Crystals of space group C2/m: calculated volume per atom, density and formation energy

For 16 crystals of space group C2/m I calculated the volume per atom, density and formation energy with r2SCAN, using VASP. The results are in the table. The mean atomic mass did not need a calculation and simply followed from the chemical formula.

```
crystal    volume per atom (Å³)  mean atomic mass (u)  density (g/cm³)  formation energy (eV/atom)
Ti2NbAl9                  15.66                    36              3.8                     -0.4537
LaSc6GaN8                 12.25                    37              5.0                     -1.7460
Y3Sc4N7                   12.85                    39              5.0                     -2.0814
ZrO2                      14.88                    41              4.6                     -3.7126
Y2Sc3InN6                 12.74                    43              5.6                     -1.7278
NbVSi4                    13.65                    43              5.2                     -0.3779
La2AlFeO6                 11.52                    46              6.6                     -3.2347
HfV3C4                     9.82                    47              8.0                     -0.6574
NbP2                      16.05                    52              5.3                     -0.7704
Al2AgAuO4                 11.07                    53              7.9                     -2.2008
ZrNb2N3                   11.27                    53              7.8                     -1.4551
YCu3Au2O6                 14.97                    64              7.1                     -1.0114
Ru2W3Si10                 13.27                    69              8.6                     -0.2780
Ta3NbN4                   10.65                    86             13.5                     -1.2833
Hf5NbC6                   12.21                    88             12.0                     -1.1189
Ge4Te3Se                  25.46                    94              6.1                     -0.0231
```

Of all the crystals in the table, Ta3NbN4 came out with the highest density, 13.5 g/cm³, while Ti2NbAl9 came out with the lowest density, 3.8 g/cm³. There was a general tendency for a higher density to go with a higher mean atomic mass. This did not hold for HfV3C4 compared with Ge4Te3Se. With a higher density of 8.0 g/cm³ against 6.1 g/cm³, HfV3C4 still had a lower mean atomic mass, 47 u against 94 u. HfV3C4 had the lighter atoms, yet Ge4Te3Se was less dense. The reason was the larger volume per atom of Ge4Te3Se, 25.46 Å³ compared with 9.82 Å³, since density is the mean atomic mass divided by the volume per atom.